## Table: substitution energy and density of states near the Fermi level for aluminium-doped crystals that contain germanium

The following table gives the substitution energy and density of states near the Fermi level of 9 aluminium-doped crystals that contain germanium. Every value in it was calculated with r2SCAN in VASP.

```
crystal	crystal structure	defect	substitution energy (eV)	DOS within 0.4 eV of the Fermi level (states/eV per atom)
Hf5Ge3	P6_3/mcm	Al-doped, cell of 32 atoms	0.9	0.5
Si3Ge4Sn	Cm	Al-doped, cell of 32 atoms	0.2	0.1
Mo3Si5Ge	Fmm2	Al-doped, cell of 27 atoms	0.0	0.2
Ge	Ia-3	Al-doped, cell of 32 atoms	0.0	0.1
Ti3VSi2Ge2	Pmmm	Al-doped, cell of 32 atoms	0.0	0.6
Ge7Sn	Amm2	Al-doped, cell of 32 atoms	-0.1	0.1
Ta2W2Si7Ge	Cm	Al-doped, cell of 48 atoms	-0.2	0.2
GeSb2Te4	R-3m	Al-doped, cell of 28 atoms	-1.1	0.4
GeSn6C5	P3m1	Al-doped, cell of 36 atoms	-2.1	0.1
```

The substitution energy ranges from -2.1 eV for Al-doped GeSn6C5 up to 0.9 eV for Al-doped Hf5Ge3. In this set, the density of states near the Fermi level and the substitution energy appear to vary independently of each other.

The defects are neutral, and their energies are for atoms exchanged with the pure elements.